Crystals that contain cobalt: calculated longitudinal speed of sound and formation energy

Using SevenNet at the SevenNet-0 level, we calculated the longitudinal speed of sound and formation energy of 8 crystals that contain cobalt. The results are tabulated below.

| crystal | structure | longitudinal speed of sound (km/s) | formation energy (eV/atom) |
|---|---|---|---|
| Al5CoNi4 | P4/mmm | 6.24 | -0.6667 |
| MnCoAs2P2 | P2/m | 6.03 | -0.4123 |
| Co3Ni3Mo2 | P4mm | 6.03 | -0.1288 |
| Fe3Co2Pd | P-3m1 | 4.89 | -0.0335 |
| MnCoNi5Pt | Pmmm | 5.01 | -0.0308 |
| Fe2CoNi5 | Pmmm | 5.22 | -0.0272 |
| Co3Rh | Cmc2_1 | 4.96 | 0.0329 |
| Co3NiPd4 | R-3m | 4.86 | 0.0896 |

At 6.24 km/s, the longitudinal speed of sound of Al5CoNi4 is the highest in the set. At the other end, Co3NiPd4 has a longitudinal speed of sound of 4.86 km/s. The formation energy and the longitudinal speed of sound broadly move in opposite directions: crystals with a higher formation energy mostly show a lower longitudinal speed of sound. Fe2CoNi5 and Fe3Co2Pd go against this tendency. Fe2CoNi5 has the higher formation energy (-0.0272 eV/atom against -0.0335 eV/atom), yet its longitudinal speed of sound is higher (5.22 km/s against 4.89 km/s).